# Mean nearest-neighbour distance and density of crystals of space group P2/m

SevenNet-0+D3(BJ) calculations performed in SevenNet provide the mean nearest-neighbour distance and density of the 8 crystals of space group P2/m collected here. The mean atomic mass is not a result of the calculations but follows directly from the chemical formula.

| crystal | mean nearest-neighbour distance (Å) | density (g/cm³) | mean atomic mass (u) |
|---|---|---|---|
| Si3SnO8 | 1.82 | 5.1 | 27.58 |
| TaSbF8 | 1.96 | 5.1 | 45.47 |
| RbKBi2F8 | 2.39 | 5.4 | 57.88 |
| NaMgHBr2 | 2.44 | 3.4 | 41.62 |
| ZrPtSe4 | 2.57 | 7.6 | 100.36 |
| Li6LaYAs4 | 2.62 | 4.5 | 47.43 |
| ZrHfSe4 | 2.67 | 6.7 | 97.60 |
| BiSbSe3 | 2.84 | 6.9 | 113.53 |

Among these crystals, BiSbSe3 has the largest mean nearest-neighbour distance (2.84 Å) and Si3SnO8 the smallest mean nearest-neighbour distance (1.82 Å). Mean nearest-neighbour distance and mean atomic mass are positively correlated in this set: crystals whose mean nearest-neighbour distance is larger mostly have a higher mean atomic mass. The trend does not hold for NaMgHBr2 and TaSbF8. Although the mean nearest-neighbour distance of NaMgHBr2, 2.44 Å, is larger than that of TaSbF8, 1.96 Å, the mean atomic mass of NaMgHBr2 (41.62 u) is lower than that of TaSbF8 (45.47 u).